The table lists the substitution energy, distance to the site's neighbours and change in volume per atom of 9 point defects in crystals that contain nitrogen, calculated with PBEsol in Quantum ESPRESSO 7.5.

\begin{tabular}{lrrrrr}
\hline
crystal & crystal structure & defect & substitution energy (eV) & mean distance to neighbours (Å) & change in volume (\%) \\
\hline
ScN & rock salt & Pb-doped, cell of 32 atoms & 7.2 & 2.308 & 1.51 \\
Y2Sc3N5 & Immm & Si-doped, cell of 30 atoms & 6.3 & 2.531 & 4.07 \\
HfTiN2 & P4/mmm & Cl-doped, +2\% biaxial strain in the (001) plane, cell of 32 atoms & 4.7 & 2.427 & 1.06 \\
Al3Ga3PN5 & P3m1 & Pb-doped, cell of 36 atoms & 4.7 & 2.435 & 3.76 \\
LaY2N3 & P-3m1 & C-doped, cell of 24 atoms & 4.1 & 2.553 & 0.78 \\
Si3N4 & P6\_3/m & C-doped, cell of 28 atoms & 3.9 & 1.815 & 1.44 \\
Sc2GaN3 & I4/mmm & Cd-doped, cell of 30 atoms & 2.1 & 2.364 & 2.12 \\
HfNbN2 & P-6m2 & C-doped, cell of 36 atoms & 1.6 & 2.215 & 0.32 \\
NbN & WC type & Ti-doped, cell of 36 atoms & -0.6 & 2.201 & -0.63 \\
\hline
\end{tabular}

The substitution energy ranges from -0.6 eV for Ti-doped NbN to 7.2 eV for Pb-doped ScN. Crystals with a larger change in volume per atom tend to have a higher substitution energy as well. An exception is Cd-doped Sc2GaN3. With a larger change in volume per atom than Cl-doped HfTiN2 (2.12 % and 1.06 %), it has the lower substitution energy (2.1 eV and 4.7 eV). For the 3 entries that contain scandium, the mean substitution energy comes to 5.2 eV. For the rest it is 3.1 eV.